Point defects in crystals that contain zirconium: outward shift of the neighbours and defect formation energy

For 12 point defects in crystals that contain zirconium, outward shift of the neighbours and defect formation energy were calculated with PET-OMat-S using UPET. The results are tabulated below.

```
crystal      crystal structure                                               defect  mean outward shift of neighbours (Å)  defect formation energy (eV)
ZrHf2TiSi8                C222                  Zr-on-Hf antisite, cell of 24 atoms                                  0.00                        -0.207
ZrTa3C4                  Pm-3m           C vacancy (next to 6 Ta), cell of 31 atoms                                  0.10                         0.372
ZrHfAl4C5                  R3m            C vacancy (site 5 of 5), cell of 32 atoms                                  0.08                         0.639
ZrZn2              cubic Laves                         Zr vacancy, cell of 23 atoms                                 -0.01                         1.310
Zr3Ge3N8                    R3           N vacancy (next to 3 Ge), cell of 27 atoms                                  0.06                         1.880
Zr2Nb3SiCN3                 Cm           Nb vacancy (6-fold site), cell of 29 atoms                                  0.26                         1.900
Zr3TiN4                  Pm-3m  N vacancy (next to 2 Ti and 4 Zr), cell of 31 atoms                                  0.08                         3.049
SrZrN2                    R-3m                         Sr vacancy, cell of 51 atoms                                  0.12                         3.351
CaZrCo4Si4                C2/m           Si vacancy (site 1 of 2), cell of 29 atoms                                 -0.05                         3.472
Zr5HfN6                  P-6m2           Zr vacancy (site 1 of 3), cell of 35 atoms                                  0.13                         3.912
Zr3Si3N8                    R3           N vacancy (next to 3 Si), cell of 27 atoms                                  0.05                         4.003
ZrHf2CN2                  P3m1   Hf vacancy (next to 3 C and 3 N), cell of 23 atoms                                  0.09                         4.673
```

The outward shift of the neighbours ranges from -0.05 Å for the Si vacancy in CaZrCo4Si4 to 0.26 Å for the Nb vacancy in Zr2Nb3SiCN3. There is no evident relation between the defect formation energy and the outward shift of the neighbours among the crystals listed. The N vacancy in Zr3Ge3N8 and the Nb vacancy in Zr2Nb3SiCN3 match closely in defect formation energy, at 1.880 eV and 1.900 eV, while their outward shift of the neighbours values, 0.06 Å and 0.26 Å, are clearly apart.

All defects are neutral. Their energies refer to exchange of atoms with the pure elements.